Calculated formation energy, elastic constant C33, Poisson's ratio and elastic constant C12 of crystals that contain mercury

The table below lists the calculated formation energy, elastic constant C33, Poisson's ratio and elastic constant C12 of 6 crystals that contain mercury, obtained with PBEsol in Quantum ESPRESSO 7.5.

```
crystal    structure  formation energy (eV/atom)  C33 (GPa)  Poisson's ratio  C12 (GPa)
Cu2HgCl4       I-42m                     -0.5162         22             0.39      20.10
Cu2HgI4        I-42m                     -0.3827         25             0.30      21.42
Cd2HgTe3        P3m1                     -0.2842         66             0.35      32.87
MgCdHgSe3       P3m1                     -0.6464         76             0.37      41.21
Mg2HgS3         P3m1                     -0.9995         89             0.37      48.23
MgHgS2           R3m                     -0.7929         86             0.37      49.68
```

Next, set formation energy against elastic constant C33. On the whole, the crystals with a higher formation energy are those with a lower elastic constant C33. Cd2HgTe3 runs against this trend. Its formation energy is higher than that of Cu2HgCl4 (-0.2842 eV/atom against -0.5162 eV/atom), yet its elastic constant C33 is higher (66 GPa against 22 GPa).

At the top of the range stands Cd2HgTe3, with a formation energy of -0.2842 eV/atom. At the bottom stands Mg2HgS3, with -0.9995 eV/atom. If only the 3 crystals that contain magnesium are taken, the mean formation energy is -0.8129 eV/atom. Without them it is -0.3944 eV/atom.